### Calculated densities of states at the Fermi level for crystals that contain antimony

Below are calculated values of the densities of states at the Fermi level for 12 crystals that contain antimony, obtained with PBE in FLEUR MaX-R8.1. Unlike the other columns, the mean atomic mass comes straight from the chemical formula and was not calculated.

| crystal | DOS at the Fermi level (states/eV per atom) | mean atomic mass (u) |
|---|---|---|
| ZnAlCuSb2 (Pmmm) | 0.439 | 80 |
| NbSbSe4 (Cmmm) | 0.318 | 88 |
| AuSbSe2 (C2/m) | 0.250 | 119 |
| AuSbS2 (C2/m) | 0.222 | 96 |
| Mn4Sb3As (P-6m2) | 0.625 | 82 |
| CrWSb2 (P-3m1) | 0.708 | 120 |
| Pd2BiSb (P-6m2) | 0.477 | 136 |
| MoSb (CsCl type) | 0.908 | 109 |
| AuSbTe2 (R-3m) | 0.373 | 143 |
| WMoSb2 (P-3m1) | 0.464 | 131 |
| MnWSb2 (P-3m1) | 1.368 | 121 |
| ZnSiSbP (R3m) | 0.539 | 62 |

Of all the crystals listed, MnWSb2 has the highest density of states at the Fermi level (1.368 states/eV per atom) and AuSbS2 the lowest (0.222 states/eV per atom). Sorting the crystals by mean atomic mass gives no clear ordering of the density of states at the Fermi level. Although the mean atomic mass is almost identical for CrWSb2 (120 u) and MnWSb2 (121 u), the density of states at the Fermi level is 0.708 states/eV per atom for the former and 1.368 states/eV per atom for the latter. The 3 crystals that contain tungsten have a mean density of states at the Fermi level of 0.847 states/eV per atom, compared with 0.461 states/eV per atom for the others.